### Calculated band gap and effective electron mass of crystals that contain bismuth

The band gap and effective electron mass shown here for 6 crystals that contain bismuth were not measured but calculated, with HSE06 as implemented in the unnamed code. Before these calculations, the structures were relaxed with r2SCAN. The column for the mean atomic mass was determined by the formula of each compound, not by the calculations.

```
crystal                band gap (eV)  mean atomic mass (u)  electron mass (mₑ)
MoBiF6 (R-3)                    3.46                    52                0.79
BaBiAsO6 (P312)                 3.19                    57                0.50
In3BiS6 (P2_1/m)                2.42                    75                0.47
CaBiAsO6 (P312)                 3.26                    47                0.46
LaNiBi (half-Heusler)           0.59                   136                0.43
Sr2Ca2BiSbO (I4mm)              1.41                    86                0.21
```

The effective electron mass and the band gap tended to rise together: where the effective electron mass was larger, the band gap was usually larger as well. A comparison of BaBiAsO6 and CaBiAsO6 gave a contrary result: BaBiAsO6 had a larger effective electron mass (0.50 mₑ, against 0.46 mₑ for CaBiAsO6), but its band gap was smaller (3.19 eV, against 3.26 eV). For the rest of the table the mean effective electron mass was 0.56 mₑ, whereas for the 3 crystals that contain oxygen it was 0.39 mₑ. The effective electron mass was largest for MoBiF6, at 0.79 mₑ, and smallest for Sr2Ca2BiSbO, at 0.21 mₑ.